Below are the density and volume per atom for 10 crystals that contain aluminium. All values are my own calculations, done with r2SCAN in VASP.

```
crystal     structure  density (g/cm³)  volume per atom (Å³)
Zr2AlWN4           Cm              8.4                  11.1
AlGaFe2Co4     P4/mmm              8.1                  11.3
Al3CoRu2        P-3m1              7.5                  12.7
Al2NiRh       Heusler              7.1                  12.6
TiAl4W           Amm2              6.2                  15.3
Mn4Al3         I4/mmm              6.1                  11.7
LaAlO3       P6_3/mmc              5.3                  13.5
Al4Sb3P           R3m              3.9                  27.1
SrAl2Si2        P-3m1              2.9                  22.6
Al3P2N          I-4m2              2.6                  16.5
```

Sorting by density roughly reverses the order by volume per atom, since higher densities tend to come with smaller volumes per atom. Al3CoRu2 and Mn4Al3 go against this. Al3CoRu2 has the higher density of the two, 7.5 g/cm³ compared with 6.1 g/cm³, but its volume per atom, 12.7 Å³, is larger than the 11.7 Å³ of Mn4Al3. Why Al3CoRu2 is denser than Mn4Al3 despite its larger volume per atom: its atoms are heavier on average (57.00 u against 42.96 u). As density is mean atomic mass over volume per atom, this is the whole explanation. I get the highest density for Zr2AlWN4, at 8.4 g/cm³, and the lowest density for Al3P2N, at 2.6 g/cm³.